**Crystals that contain yttrium: minimum direct gap, mean nearest-neighbour distance and formation energy**

Calculated values of the minimum direct gap, mean nearest-neighbour distance and formation energy for 20 crystals that contain yttrium are collected in the table. The calculations used r2SCAN in the unnamed plane-wave code. The mean atomic mass is not a result of the calculations. It follows directly from the formula.

| crystal | minimum direct gap (eV) | mean nearest-neighbour distance (Å) | formation energy (eV/atom) | mean atomic mass (u) |
|---|---|---|---|---|
| Y2ScAlN4 (R3m) | 1.58 | 2.2807 | -1.718 | 38 |
| YScInN3 (I4mm) | 1.08 | 2.2680 | -1.307 | 48 |
| YSc2InN4 (I-4m2) | 1.17 | 2.2523 | -1.511 | 44 |
| YSc3GaN5 (R3m) | 1.61 | 2.2481 | -1.682 | 36 |
| La2Y2Sc2O9 (P3m1) | 3.43 | 2.2371 | -3.655 | 46 |
| YSc4N5 (I4/mmm) | 0.42 | 2.2220 | -2.100 | 34 |
| YScO3 (cubic perovskite) | 2.87 | 2.1574 | -3.374 | 36 |
| YScAlN3 (Imm2) | 1.54 | 2.1558 | -1.641 | 34 |
| La2Y2Al2O9 (P3m1) | 2.63 | 2.1415 | -3.191 | 44 |
| YAl2N3 (P-3m1) | 1.82 | 2.1412 | -1.352 | 31 |
| LuYZr2O7 (Imma) | 3.15 | 2.1265 | -3.750 | 51 |
| Y3GaN4 (P-43m) | 0.77 | 2.1218 | -1.278 | 49 |
| YScO3 (R-3) | 5.13 | 2.1115 | -3.822 | 36 |
| YTaO4 (P2_1) | 3.83 | 2.0339 | -3.481 | 56 |
| YGa2InO6 (P-3m1) | 2.84 | 1.9898 | -2.461 | 44 |
| Y2ZnNiO6 (R-3) | 1.85 | 1.9555 | -2.535 | 40 |
| YAl2Ga3N6 (P3m1) | 2.59 | 1.9466 | -1.020 | 36 |
| Y2CdSiO6 (R-3) | 4.71 | 1.9312 | -2.998 | 41 |
| Y2SiSnO7 (Cm) | 4.55 | 1.8444 | -3.069 | 40 |
| Y2C3N6 (C2/m) | 2.97 | 1.4238 | -0.973 | 27 |

In most cases, a crystal with a higher formation energy has a smaller minimum direct gap. Y2C3N6 goes against this tendency. Its formation energy is higher than that of YSc4N5 (-0.973 eV/atom against -2.100 eV/atom), yet its minimum direct gap, 2.97 eV, is larger than the 0.42 eV of YSc4N5.

Likewise, YAl2Ga3N6 does not fit the pattern when set beside YScAlN3. Its formation energy is higher (-1.020 eV/atom against -1.641 eV/atom), yet the minimum direct gap of YAl2Ga3N6 is larger than that of YScAlN3, 2.59 eV against 1.54 eV. Take LuYZr2O7 (formation energy -3.750 eV/atom, minimum direct gap 3.15 eV) and YScO3 (R-3) (formation energy -3.822 eV/atom, minimum direct gap 5.13 eV): nearly the same formation energy, but clearly different minimum direct gap.